Calculated distance to the site's neighbours and change in volume per atom of point defects in crystals that contain antimony

This memo covers 11 point defects in crystals that contain antimony. Their distance to the site's neighbours and change in volume per atom were calculated with UPET using PET-MAD-S 1.6, and the results are tabulated below.

| crystal | crystal structure | defect | mean distance to neighbours (Å) | change in volume (%) |
|---|---|---|---|---|
| Ti3Sb | Pm-3n | As-doped, cell of 32 atoms | 2.82 | −1.38 |
| Hf2GaSb3 | P-4m2 | 25% W | 2.92 | −3.69 |
| In2Au2BiSb | P-4m2 | 12.5% Sn | 2.86 | 0.43 |
| GaInSb2 | P3m1 | Zn-doped, cell of 36 atoms | 2.66 | −0.50 |
| AlGa3Sb4 | R3m | 16.7% Si | 2.63 | 0.01 |
| GaSb | zinc blende | Cu-doped, cell of 32 atoms | 2.53 | −1.15 |
| AuSb2 | Pa-3 | 12.5% Sn | 2.82 | −0.96 |
| InAlSb2 | P-4m2 | S-doped, cell of 32 atoms | 2.63 | −1.69 |
| Ga6InSb5As2 | R3m | 16.7% Cd | 2.77 | 1.86 |
| AlGa2SbAs2 | Cm | 12.5% Ge | 2.42 | 0.03 |
| Zr5SiSb3 | P6_3/mcm | 8.33% Sn | 3.21 | 0.04 |

The largest distance to the site's neighbours belongs to Zr5SiSb3 with 8.33% Sn (3.21 Å) and the smallest to AlGa2SbAs2 with 12.5% Ge (2.42 Å). For this set of crystals, knowing the distance to the site's neighbours gives little guide to the change in volume per atom. Splitting the table, the 3 crystals that contain aluminium give a mean distance to the site's neighbours of 2.56 Å and the others 2.82 Å.